Calculated bulk modulus, Debye temperature and density for crystals that contain silver

The table below covers 9 crystals that contain silver. The bulk modulus, Debye temperature and density in it were calculated with PET-OMAD-S, using UPET. The mean atomic mass is set by the formula alone, and the calculations don't enter into it.

| crystal | structure | bulk modulus (GPa) | elastic Debye temperature (K) | mean atomic mass (u) | density (g/cm³) |
|---|---|---|---|---|---|
| NaAgS | Cmcm | 26 | 221.87 | 54 | 4.386 |
| Al2Ag2Se3S | C2 | 40 | 210.73 | 67 | 4.844 |
| LiLaAg2 | P4/mmm | 43 | 178.90 | 90 | 6.549 |
| CuAg3Br4 | Pm-3m | 56 | 148.41 | 88 | 6.711 |
| Cu2Ag2TeSe | P4mm | 74 | 116.45 | 92 | 8.384 |
| LiAlAg2 | Heusler | 80 | 295.57 | 62 | 6.833 |
| InAg6Sn | P4/mmm | 104 | 184.92 | 110 | 10.156 |
| AlCuAg | P3m1 | 111 | 355.29 | 66 | 7.538 |
| ZnAgPt2 | P4/mmm | 178 | 245.52 | 141 | 15.796 |

For bulk modulus, the two ends are ZnAgPt2 at 178 GPa and NaAgS at 26 GPa. So density and bulk modulus tend to rise together, and a higher density generally means a higher bulk modulus. Not every crystal fits, though. Cu2Ag2TeSe has a density of 8.384 g/cm³ against 6.833 g/cm³ for LiAlAg2, but its bulk modulus, at 74 GPa, is lower than the 80 GPa of LiAlAg2.